This update covers 11 crystals that contain caesium, with the minimum direct gap, elastic constant C12 and longitudinal speed of sound of each calculated with PBEsol in VASP.

```
crystal    structure  minimum direct gap (eV)  C12 (GPa)  longitudinal speed of sound (km/s)
ThCs2F6        P-62m                      6.5         37                                3.40
Cs3BrCl2       P-6m2                      4.5         11                                2.44
CsKMgTe2       P-4m2                      1.5         15                                2.83
Cs2PbCl6       Fm-3m                      1.3          8                                2.16
CsLaTe2         R-3m                      1.9         14                                2.95
Cs2BrCl      Heusler                      4.8          9                                2.59
CsYSe2          R-3m                      2.4         20                                3.72
Cs2BrCl         R-3m                      4.5          8                                2.46
Cs2HgTe      Heusler                      2.0         12                                1.99
Cs2AlAgF6      Fm-3m                      3.4         49                                3.62
Cs2PdCl6       Fm-3m                      1.4          8                                2.37
```

As a rough rule here, the higher the longitudinal speed of sound, the higher the elastic constant C12. The trend does not hold for Cs2BrCl (R-3m) compared with Cs2HgTe. With 2.46 km/s against 1.99 km/s, Cs2BrCl (R-3m) has the higher longitudinal speed of sound, but its elastic constant C12 of 8 GPa is lower than that of Cs2HgTe, which is 12 GPa. The mean longitudinal speed of sound is 2.40 km/s among the 5 crystals that contain chlorine and 3.08 km/s among those that don't. The longitudinal speed of sound is highest for CsYSe2 and lowest for Cs2HgTe, with values of 3.72 km/s and 1.99 km/s.